## Calculated elastic constant C44, Debye temperature and estimated Vickers hardness of crystals that contain aluminium

The table lists the elastic constant C44, Debye temperature and estimated Vickers hardness of 11 crystals that contain aluminium, calculated with CHGNet 0.3.0 in the chgnet package.

| crystal | C44 (GPa) | elastic Debye temperature (K) | estimated Vickers hardness (GPa) |
|---|---|---|---|
| AlN (wurtzite) | 69.95 | 711.98 | 10.56 |
| InAlN2 (P3m1) | 40.17 | 460.66 | 8.53 |
| AlIn3N4 (R3m) | 11.26 | 265.64 | 3.39 |
| GaAlP2 (P-4m2) | 23.91 | 289.78 | 2.68 |
| Al2BAs3 (P3m1) | 10.21 | 216.28 | 1.84 |
| AlAs (wurtzite) | 13.62 | 215.11 | 1.81 |
| GaAlAs2 (P-4m2) | 16.06 | 181.93 | 1.56 |
| AlSb (wurtzite) | 3.01 | 151.44 | 1.21 |
| AlAs (zinc blende) | 9.35 | 150.06 | 0.87 |
| GaAlSb2 (P-4m2) | 8.18 | 119.16 | 0.85 |
| InAlSb2 (P3m1) | 1.57 | 76.18 | 0.38 |

Highest value of elastic constant C44: AlN, 69.95 GPa. Lowest value: InAlSb2, 1.57 GPa. The Debye temperature and the elastic constant C44 tend to rise together. AlIn3N4 and GaAlAs2 run against this tendency. AlIn3N4 has the higher Debye temperature, 265.64 K against 181.93 K, but its elastic constant C44, 11.26 GPa, is lower than the 16.06 GPa of GaAlAs2. Mean elastic constant C44: 40.46 GPa for the 3 crystals that contain nitrogen, 10.74 GPa for the rest.